This table lists the surface energy and mean nearest-neighbour distance of 13 films with (010) faces. All values were calculated with MACE-MPA-0 in MACE 0.3.16.

| crystal | crystal structure | film | surface energy (J/m²) | mean nearest-neighbour distance (Å) |
|---|---|---|---|---|
| VGeO4(010) | Cmmm | 6.4 Å | 0.43 | 1.85 |
| Co5Ir(010) | Cmmm | 5.3 Å | 2.70 | 2.51 |
| W3SiGe5(010) | Fmm2 | 14.1 Å | 1.21 | 2.64 |
| VNi2(010) | Immm | 5.3 Å | 2.87 | 2.46 |
| MoP2(010) | Cmc2_1 | 22.3 Å | 1.28 | 2.26 |
| NiCu2Pt(010) | C2/m | 3.9 Å | 1.82 | 2.50 |
| ZrHfO4(010) | Pmmn | 7.2 Å | 0.88 | 2.03 |
| Hg(010) | bcc | 11.3 Å | 0.09 | 3.38 |
| FeNiSi2(010) | Pmn2_1 | 15.9 Å | 2.42 | 2.28 |
| Na3ScCl6(010) | P2_1/c | 10.8 Å | 0.28 | 2.55 |
| VNiPt(010) | Imm2 | 5.5 Å | 2.52 | 2.53 |
| Ta2WCN2(010) | Amm2 | 8.8 Å | 2.36 | 2.12 |
| TiSnO4(010) | Cmmm | 13.3 Å | 0.72 | 1.98 |

In this table, knowing the mean nearest-neighbour distance of a crystal tells you little about its surface energy. The two are not clearly linked. A similar mean nearest-neighbour distance does not mean a similar surface energy. Co5Ir(010) and Na3ScCl6(010) show this. The mean nearest-neighbour distance is 2.51 Å against 2.55 Å, but the surface energy is 2.70 J/m² against 0.28 J/m². In this set, Hg(010) has the largest mean nearest-neighbour distance: 3.38 Å. VGeO4(010) lies at the other end, with 1.85 Å.